# Films with (100) faces: calculated electron affinity, ionisation energy and band gap

We consider 8 films with (100) faces. Their electron affinity, ionisation energy and band gap were calculated at the TASK level with VASP and are listed in the table. Prior to these calculations, the structures were relaxed with HSE06.

| crystal | crystal structure | film | electron affinity (eV) | ionisation energy (eV) | band gap (eV) |
|---|---|---|---|---|---|
| TaNO(100) | P2_1/c | 14.7 Å | 4.41 | 6.9 | 2.5 |
| SrAlGaSe4(100) | P4/nbm | 3.8 Å | 2.45 | 6.1 | 3.7 |
| CdHgS2(100) | Pna2_1 | 3.6 Å | 3.29 | 5.6 | 2.3 |
| Cd4HgTe4Se(100) | Imm2 | 9.1 Å | 3.43 | 5.6 | 2.1 |
| InAlN2(100) | Pna2_1 | 8.6 Å | 3.13 | 5.2 | 2.1 |
| K2S3(100) | Cmc2_1 | 14.3 Å | 2.36 | 4.7 | 2.4 |
| MgSn2Pb2Se5(100) | Imm2 | 8.3 Å | 2.59 | 4.4 | 1.9 |
| SrZnAsF(100) | P4/nmm | 8.1 Å | 1.40 | 3.5 | 2.1 |

The values of the electron affinity span a range between SrZnAsF(100), at 1.40 eV, and TaNO(100), at 4.41 eV. The electron affinity and the ionisation energy broadly rise together: a larger electron affinity usually goes with a higher ionisation energy. InAlN2(100) runs against this trend. Its electron affinity is larger than that of SrAlGaSe4(100) (3.13 eV against 2.45 eV), yet its ionisation energy is lower (5.2 eV against 6.1 eV).